Point defects in crystals that contain manganese compared by density of states near the Fermi level and maximum atomic spin moment

The density of states near the Fermi level and maximum atomic spin moment of 9 point defects in crystals that contain manganese were calculated with CP2K at the PBE level and are collected in the table. All structures were relaxed with PBEsol before these calculations.

```json
[
  {"crystal": "CaMn2Te3", "crystal structure": "P-3m1", "defect": "Ca vacancy, cell of 23 atoms", "DOS within 0.4 eV of the Fermi level (states/eV per atom)": 0.346, "max. spin moment of an atom (μB)": 4.7},
  {"crystal": "MnB2", "crystal structure": "P6/mmm", "defect": "Mo-doped, cell of 24 atoms", "DOS within 0.4 eV of the Fermi level (states/eV per atom)": 0.280, "max. spin moment of an atom (μB)": 2.7},
  {"crystal": "LaMn2Si2", "crystal structure": "I4/mmm", "defect": "25% Sb, −1.5% biaxial strain in the (001) plane", "DOS within 0.4 eV of the Fermi level (states/eV per atom)": 0.555, "max. spin moment of an atom (μB)": 2.2},
  {"crystal": "MnCu2SnS4", "crystal structure": "I-42m", "defect": "25% Pd", "DOS within 0.4 eV of the Fermi level (states/eV per atom)": 0.311, "max. spin moment of an atom (μB)": 4.3},
  {"crystal": "LiMg6MnO8", "crystal structure": "P4/mmm", "defect": "O vacancy (next to 4 Mg and 2 Mn), cell of 31 atoms", "DOS within 0.4 eV of the Fermi level (states/eV per atom)": 0.032, "max. spin moment of an atom (μB)": 4.0},
  {"crystal": "La2Mn3Ir3Ge4", "crystal structure": "P2/m", "defect": "25% In", "DOS within 0.4 eV of the Fermi level (states/eV per atom)": 0.627, "max. spin moment of an atom (μB)": 3.3},
  {"crystal": "Na2Mn2CS", "crystal structure": "P4mm", "defect": "C-on-S antisite, cell of 24 atoms", "DOS within 0.4 eV of the Fermi level (states/eV per atom)": 0.527, "max. spin moment of an atom (μB)": 1.8},
  {"crystal": "La2MnCoSi2", "crystal structure": "P-4m2", "defect": "Ca-doped, cell of 24 atoms", "DOS within 0.4 eV of the Fermi level (states/eV per atom)": 0.859, "max. spin moment of an atom (μB)": 0.0},
  {"crystal": "TaMnSi", "crystal structure": "P-62m", "defect": "As-doped, cell of 27 atoms", "DOS within 0.4 eV of the Fermi level (states/eV per atom)": 0.667, "max. spin moment of an atom (μB)": 0.9}
]
```

In most cases a crystal with a larger maximum atomic spin moment has a lower density of states near the Fermi level. One exception is the Ca vacancy in CaMn2Te3, whose maximum atomic spin moment of 4.7 μB is larger than the 2.7 μB of Mo-doped MnB2, whilst its density of states near the Fermi level, 0.346 states/eV per atom, is higher than 0.280 states/eV per atom. Of these crystals, Ca-doped La2MnCoSi2 has the highest density of states near the Fermi level, at 0.859 states/eV per atom, whilst the O vacancy in LiMg6MnO8 has the lowest density of states near the Fermi level, at 0.032 states/eV per atom.